Table of Poisson's ratio, shear modulus and bulk modulus: crystals of space group Cmmm

For 19 crystals of space group Cmmm, the Poisson's ratio, shear modulus and bulk modulus below were computed with PET-OMat-S using UPET.

\begin{tabular}{lrrr}
\hline
crystal & Poisson's ratio & shear modulus (GPa) & bulk modulus (GPa) \\
\hline
AlMo & 0.3131 & 74 & 173.4 \\
Al6CoRh2Ru3 & 0.2677 & 104 & 188.4 \\
Cu3Ru & 0.3274 & 68 & 174.5 \\
Al3Sn & 0.3287 & 23 & 59.0 \\
TaNbO4 & 0.3195 & 95 & 231.7 \\
Ge4SeS3 & 0.2606 & 34 & 60.1 \\
HfTi2N & 0.2596 & 80 & 139.8 \\
CoNi4PdSi12 & 0.3738 & 41 & 149.9 \\
Fe2NiW2 & 0.3296 & 88 & 230.0 \\
TaV4FeO12 & 0.2981 & 101 & 216.8 \\
ScTaIn2 & 0.2980 & 45 & 96.8 \\
Cd3SnS4 & 0.3040 & 29 & 63.4 \\
RuSiS4 & 0.2921 & 50 & 103.8 \\
Co2WMo & 0.3089 & 111 & 254.2 \\
MgTa2O6 & 0.2853 & 88 & 176.4 \\
TaNbAl10Pt4 & 0.3307 & 52 & 136.6 \\
YSc8AlN10 & 0.1964 & 145 & 190.3 \\
VW3 & 0.3171 & 110 & 265.0 \\
TiCo2Mo & 0.3664 & 60 & 203.2 \\
\hline
\end{tabular}

The shear modulus ranges from 23 GPa for Al3Sn to 145 GPa for YSc8AlN10. Where the bulk modulus is higher, the shear modulus tends to be higher too. TaNbO4 goes against this: its bulk modulus is higher than that of YSc8AlN10 (231.7 GPa against 190.3 GPa), yet its shear modulus is lower (95 GPa against 145 GPa). Averaged over the 3 crystals that contain sulfur, the shear modulus is 38 GPa, against 80 GPa for the remainder.